### Calculated density, Debye temperature and Young's modulus of crystals of space group Imm2

Below are 17 crystals of space group Imm2. For each, the density, Debye temperature and Young's modulus were calculated. The calculations used MACE-MPA-0+D3(BJ) in MACE 0.3.16.

```
crystal     density (g/cm³)  elastic Debye temperature (K)  Young's modulus (GPa)
MgHg4Te5               6.97                         139.60                     35
BeHg4Te5               7.48                         145.61                     39
Mg2ZnCd2S5             3.62                         263.84                     49
In2BP3                 4.58                         291.70                     69
Al2SeS2                2.95                         338.65                     62
Al2GaB2As5             4.61                         365.58                    103
Mg6SiGeSn              3.06                         373.94                     78
Ga2BP3                 3.99                         433.06                    115
BaMgMnO3               5.21                         433.17                    131
BaSc2TiO6              4.77                         475.52                    140
ScGa2N3                5.11                         514.79                    171
HfTiSn2O8              6.83                         526.99                    234
LuYAl2O6               6.86                         554.10                    230
Mg2ZnBe2O5             3.65                         644.26                    162
AlGa2N3                5.21                         658.75                    257
Mg3Be2O5               2.95                         687.51                    148
SiGe2SnO8              5.92                         712.07                    318
```

The Young's modulus tends to follow the Debye temperature. It is mostly higher where the Debye temperature is higher. Mg3Be2O5 and HfTiSn2O8 break the tendency. With 687.51 K, the Debye temperature of Mg3Be2O5 is higher than the 526.99 K of HfTiSn2O8. Its Young's modulus, 148 GPa, is lower than the 234 GPa of HfTiSn2O8. The crystals that contain oxygen number 7. They have a mean Young's modulus of 195 GPa. For the rest it is 98 GPa.